### Band gap, lattice parameter c, formation energy and density of crystals of space group P-31m that contain sulfur

For 7 crystals of space group P-31m that contain sulfur the table gives band gap, lattice parameter c, formation energy and density, each value calculated at the rev-vdW-DF2 level with VASP 6.6.1.

\begin{tabular}{lrrrr}
\hline
crystal & band gap (eV) & c (Å) & formation energy (eV/atom) & density (g/cm³) \\
\hline
Hf2TiS6 & 0.443 & 5.772 & -1.6307 & 5.3 \\
TiV2S6 & 0.000 & 5.717 & -1.1616 & 3.6 \\
Ti2SnS6 & 0.000 & 5.695 & -1.0781 & 3.7 \\
TiMo2S6 & 0.000 & 5.847 & -0.9924 & 4.5 \\
ZrPt2S6 & 0.912 & 5.938 & -0.7963 & 5.9 \\
TiSn2S6 & 0.000 & 5.761 & -0.7511 & 4.0 \\
TiPt2S6 & 0.603 & 5.530 & -0.7319 & 6.0 \\
\hline
\end{tabular}

If you run down the column, TiPt2S6 has the highest density at 6.0 g/cm³, and TiV2S6 has the lowest at 3.6 g/cm³. There is a tendency here: where the band gap is larger, the density is usually higher too. An exception is ZrPt2S6: its band gap is larger than that of TiPt2S6 (0.912 eV against 0.603 eV), yet its density is lower (5.9 g/cm³ against 6.0 g/cm³).